# Calculated densities of states near the Fermi level of crystals of space group Cmmm

The table below lists the densities of states near the Fermi level of 10 crystals of space group Cmmm, calculated with WC in FLEUR. Structural relaxation had been carried out beforehand with r2SCAN, and the resulting structures were used without further change. The mean atomic mass requires no calculation. It is obtained from the formula of each crystal.

```
crystal    mean atomic mass (u)  DOS within 0.2 eV of the Fermi level (states/eV per atom)
TiAl6Mo                    38.2                                                       0.26
Hf4CN3                     96.0                                                       0.27
TiTaAl6                    48.8                                                       0.29
Zr4CN3                     52.4                                                       0.30
Al3CuRu2                   57.8                                                       0.32
Ti4CN3                     30.7                                                       0.37
GaIn3Se4                   91.3                                                       0.38
AlInCo4B4                  42.1                                                       0.57
V4C3                       34.3                                                       0.60
Al3RhRu2                   64.3                                                       0.67
```

There is no evident relation in this table between the mean atomic mass of a crystal and its density of states near the Fermi level.